Calculated band gap and energy above the bulk for single layers

The table below lists band gap and energy above the bulk for 13 single layers. All values were calculated with r2SCAN+D3(BJ) in the unnamed code.

| crystal | band gap (eV) | energy above the bulk (J/m²) |
|---|---|---|
| Cu2Bi2SeSO2 | 0.00 | 2.1 |
| ZnIn2S4 | 0.00 | 0.6 |
| NbWSe2S2 | 0.00 | 0.5 |
| VSnS4 | 0.00 | 0.3 |
| TaS2 | 0.00 | 0.5 |
| In2TeSe | 1.60 | 0.3 |
| W2TeS3 | 1.69 | 0.5 |
| ThTe2I2 | 1.77 | 0.2 |
| InTe | 1.95 | 0.2 |
| AsSe2 | 2.03 | 0.3 |
| GaIn3Se3S | 2.08 | 0.3 |
| Ga2SnI6 | 2.61 | 0.2 |
| BiBrO | 2.88 | 0.3 |

Energy above the bulk and band gap mostly move in opposite directions. Where the energy above the bulk is higher, the band gap is usually smaller. Against this, W2TeS3 has a higher energy above the bulk than VSnS4 (0.5 J/m² against 0.3 J/m²). Its band gap, 1.69 eV, is larger than that of VSnS4, 0.00 eV.

Likewise, BiBrO and ThTe2I2 do not follow it. For energy above the bulk, BiBrO comes out at 0.3 J/m² and ThTe2I2 at 0.2 J/m², so BiBrO has the higher energy above the bulk. For band gap, BiBrO gives 2.88 eV and ThTe2I2 gives 1.77 eV, so the band gap of BiBrO is larger. Averaged over the 7 crystals that contain sulfur, the band gap is 0.54 eV. For the rest it is 2.14 eV.